# Calculated surface energy, ionisation energy and minimum direct gap of films that contain oxygen

For 9 films that contain oxygen, the surface energy, ionisation energy and minimum direct gap were computed with PBEsol, using ABINIT. The results are given in the table.

| crystal | crystal structure | film | surface energy (J/m²) | ionisation energy (eV) | minimum direct gap (eV) |
|---|---|---|---|---|---|
| SiO2(0001) | P3_221 | 16.3 Å | 2.41 | 8.39 | 3.864 |
| Al2O3(0001) | R-3c | 8.7 Å | 1.84 | 6.68 | 4.884 |
| AlHO2(010) | Pnma | 7.1 Å | 1.88 | 6.55 | 3.925 |
| Y2O3(0001) | P-3m1 | 5.8 Å | 0.88 | 6.41 | 4.148 |
| HfZn2SnO6(010) | P2_1/c | 10.7 Å | 1.19 | 6.36 | 1.782 |
| ZnHgO2(11-20) | P3m1 | 10.0 Å | 0.41 | 6.16 | 0.679 |
| Sc2O3(100) | C2/m | 17.2 Å | 1.21 | 5.96 | 3.513 |
| SrSnO2(010) | P2_1/m | 6.6 Å | 0.55 | 3.97 | 2.406 |
| BaO(001) | rock salt | 11.2 Å | 0.36 | 3.13 | 2.253 |

Crystals with a higher surface energy mostly have a higher ionisation energy as well, though this is a tendency and not a strict rule. Compare Sc2O3(100) with Y2O3(0001). Although Sc2O3(100) has the higher surface energy (1.21 J/m² versus 0.88 J/m²), its ionisation energy of 5.96 eV is lower than the 6.41 eV of Y2O3(0001). Of all the crystals listed, SiO2(0001) has the highest surface energy, at 2.41 J/m². The lowest value belongs to BaO(001), at 0.36 J/m².